Below are maximum gap near the Fermi level and maximum atomic spin moment for 11 point defects in crystals that contain tantalum. All numbers come from r2SCAN calculations run in VASP.

```
crystal    crystal structure                                            defect  max. gap near the Fermi level (eV)  max. spin moment of an atom (μB)
LiTaO3                   R3c                      Ta vacancy, cell of 39 atoms                               2.105                              0.93
TaGa2SbO8               Cmmm                      Ga vacancy, cell of 23 atoms                               1.305                              0.71
TaPO5                   C2/c                        Sn-doped, cell of 28 atoms                               2.757                              0.69
LaTaO4                P2_1/c                         W-doped, cell of 24 atoms                               2.834                              0.68
LuYTa2O8                  C2                                           6.25% F                               3.666                              0.64
Y2TaNbO8                  C2         Y vacancy (site 2 of 2), cell of 23 atoms                               2.668                              0.58
LaYTa2O8                  C2  Y-on-Ta antisite (site 1 of 2), cell of 24 atoms                               4.046                              0.57
Sr2TaGaO6               I4/m                         N-doped, cell of 30 atoms                               2.233                              0.56
Y3TaO7                  Cmcm                        Hf-doped, cell of 44 atoms                               2.917                              0.55
Ta2O5                   Cmmm                                            25% Pd                               0.618                              0.26
TaNbO5                    P1                        Ti-doped, cell of 42 atoms                               3.038                              0.10
```

- Between Ta2O5 with 25% Pd (0.618 eV) and the Y-on-Ta antisite in LaYTa2O8 (4.046 eV) lies the whole spread of maximum gap near the Fermi level in this table.
- Within this set, the maximum atomic spin moment cannot be read off from the maximum gap near the Fermi level.
- Mean maximum gap near the Fermi level: 3.324 eV for the 4 crystals that contain yttrium, 2.127 eV for all others.